Calculated band gap on the k-point mesh and lattice parameter a for crystals of space group Fm-3m that contain fluorine

This table gathers calculated band gap on the k-point mesh and lattice parameter a for 12 crystals of space group Fm-3m that contain fluorine. The calculations were done in VASP 6.6.1 with PBE+U. Gaps under 0.1 eV are given as zero.

| crystal | gap on the k-point mesh (eV) | a (Å) |
|---|---|---|
| KGd3F10 | 6.7 | 11.90 |
| Rb3GdF6 | 5.5 | 9.80 |
| Na2LiCrF6 | 4.2 | 7.84 |
| K2NaFeF6 | 4.1 | 8.46 |
| KCrTl2F6 | 3.8 | 9.00 |
| Hf3MnO4F6 | 3.5 | 10.77 |
| Zr3MnO4F6 | 3.4 | 10.86 |
| Ti3MnO4F6 | 2.6 | 10.32 |
| EuZr3O4F6 | 2.1 | 11.02 |
| Rb2MnAgF6 | 0.0 | 8.75 |
| Cs2InNiF6 | 0.0 | 8.89 |
| V3PbO4F6 | 0.0 | 10.49 |

KGd3F10 has the largest lattice parameter a here, 11.90 Å, while Na2LiCrF6 has the smallest lattice parameter a, 7.84 Å. In this table the band gap on the k-point mesh and the lattice parameter a are not related in any clear way. Among the crystals that contain oxygen, 5 in all, the mean lattice parameter a is 10.69 Å, while the remaining crystals average 9.23 Å. The series Ti3MnO4F6 10.32 Å, Zr3MnO4F6 10.86 Å, Hf3MnO4F6 10.77 Å swaps one element for the next one down its group, and the lattice parameter a goes up at some steps and down at others.